## Point defects in crystals that contain oxygen: maximum atomic spin moment and maximum gap near the Fermi level

For this exercise I calculated the maximum atomic spin moment and maximum gap near the Fermi level of 10 point defects in crystals that contain oxygen with PBE, running Quantum ESPRESSO 7.5, and collected the results in the table below.

```
crystal    crystal structure                                       defect  max. spin moment of an atom (μB)  max. gap near the Fermi level (eV)
Li2NbBiO6                R-3                                      16.7% P                              0.13                                0.59
ZnIn4CdO8              F-43m          Zn-on-In antisite, cell of 28 atoms                              0.14                                0.73
Sr3P2O8                 R-3m  Sr vacancy (10-fold site), cell of 51 atoms                              0.16                                5.53
AlBO3                   R-3c                   Pb-doped, cell of 40 atoms                              0.18                                4.13
BaSr2P2O8               R-3m                 Sr vacancy, cell of 25 atoms                              0.22                                5.22
MgZn2O3               Cmc2_1                    N-doped, cell of 24 atoms                              0.38                                1.06
SiCO4                 C222_1                                      12.5% N                              0.41                                4.66
AlGa3O6                   Cm   Ga vacancy (site 1 of 3), cell of 29 atoms                              0.43                                2.55
Si3SnO8                 C2/m                                      12.5% N                              0.63                                1.31
TiO2                    Pnma                 Ti vacancy, cell of 23 atoms                              0.71                                2.19
```

The largest maximum atomic spin moment in the table belongs to the Ti vacancy in TiO2 (0.71 μB), the smallest to Li2NbBiO6 with 16.7% P (0.13 μB). The maximum gap near the Fermi level and maximum atomic spin moment columns show no clear relation to each other.